For 13 crystals of space group P2_1/c, volume per atom and band gap were computed using rVV10 in VASP, and the results are collected below. Unlike the other columns, the mean atomic mass needs no calculation, only the formula.

```json
[
  {"crystal": "SiTe2", "mean atomic mass (u)": 94.4, "volume per atom (Å³)": 34.0, "band gap (eV)": 0.32},
  {"crystal": "H3CI", "mean atomic mass (u)": 28.4, "volume per atom (Å³)": 15.6, "band gap (eV)": 3.09},
  {"crystal": "TeH4CN2", "mean atomic mass (u)": 21.5, "volume per atom (Å³)": 14.4, "band gap (eV)": 2.76},
  {"crystal": "H4SeCN2", "mean atomic mass (u)": 15.4, "volume per atom (Å³)": 12.6, "band gap (eV)": 3.33},
  {"crystal": "H2C3S2", "mean atomic mass (u)": 14.6, "volume per atom (Å³)": 13.4, "band gap (eV)": 1.23},
  {"crystal": "H3C3S", "mean atomic mass (u)": 10.2, "volume per atom (Å³)": 9.9, "band gap (eV)": 1.32},
  {"crystal": "H4CSN2", "mean atomic mass (u)": 9.5, "volume per atom (Å³)": 11.5, "band gap (eV)": 4.12},
  {"crystal": "HC2", "mean atomic mass (u)": 8.3, "volume per atom (Å³)": 9.3, "band gap (eV)": 2.23},
  {"crystal": "H9C14NO", "mean atomic mass (u)": 8.3, "volume per atom (Å³)": 9.1, "band gap (eV)": 0.39},
  {"crystal": "H11C19", "mean atomic mass (u)": 8.0, "volume per atom (Å³)": 10.1, "band gap (eV)": 1.22},
  {"crystal": "H4CN2O", "mean atomic mass (u)": 7.5, "volume per atom (Å³)": 8.7, "band gap (eV)": 4.42},
  {"crystal": "H4C5", "mean atomic mass (u)": 7.1, "volume per atom (Å³)": 9.1, "band gap (eV)": 2.89},
  {"crystal": "MgH6C2", "mean atomic mass (u)": 6.0, "volume per atom (Å³)": 8.4, "band gap (eV)": 3.37}
]
```

Between MgH6C2 (8.4 Å³) and SiTe2 (34.0 Å³) lies the whole spread of volume per atom in this table. Crystals with a higher mean atomic mass mostly have a larger volume per atom as well, though not in every case. HC2 and H11C19 go against this: HC2 has the higher mean atomic mass (8.3 u against 8.0 u), yet its volume per atom is smaller, 9.3 Å³ against 10.1 Å³.